# Substitution energy, density of states near the Fermi level, maximum atomic spin moment and distance to the site's neighbours for a set of point defects in crystals that contain arsenic

The substitution energy, density of states near the Fermi level, maximum atomic spin moment and distance to the site's neighbours given here for 6 point defects in crystals that contain arsenic were calculated, with PBEsol as the method and VASP as the code.

```
crystal    crystal structure                      defect  substitution energy (eV)  DOS within 0.4 eV of the Fermi level (states/eV per atom)  max. spin moment of an atom (μB)  mean distance to neighbours (Å)
BaTi2As2O             P4/mmm  Mn-doped, cell of 24 atoms                     2.125                                                      0.587                              2.75                             1.97
AlGaAsN                 P3m1  Fe-doped, cell of 32 atoms                     0.282                                                      0.213                              1.63                             2.22
CsFe2As2              I4/mmm  Si-doped, cell of 25 atoms                     0.918                                                      0.810                              1.34                             2.26
SrMnCoAs2              I-4m2  Ni-doped, cell of 25 atoms                    -0.410                                                      0.701                              1.15                             2.34
BaPd2As2              I4/mmm  Co-doped, cell of 25 atoms                     0.793                                                      0.566                              0.59                             2.36
LaNi2As2              P4/nmm  Co-doped, cell of 30 atoms                     0.389                                                      0.506                              0.80                             2.40
```

At the top of the range in distance to the site's neighbours sits Co-doped LaNi2As2 with 2.40 Å, and at the bottom Mn-doped BaTi2As2O with 1.97 Å. As a rule, the distance to the site's neighbours tends to be smaller where the maximum atomic spin moment is larger. Against the tendency, the distance to the site's neighbours of Co-doped LaNi2As2 is larger than that of Co-doped BaPd2As2 (2.40 Å against 2.36 Å), even though Co-doped LaNi2As2 has the larger maximum atomic spin moment (0.80 μB against 0.59 μB). Only neutral defects are considered, and any atom added or removed is exchanged with its pure element.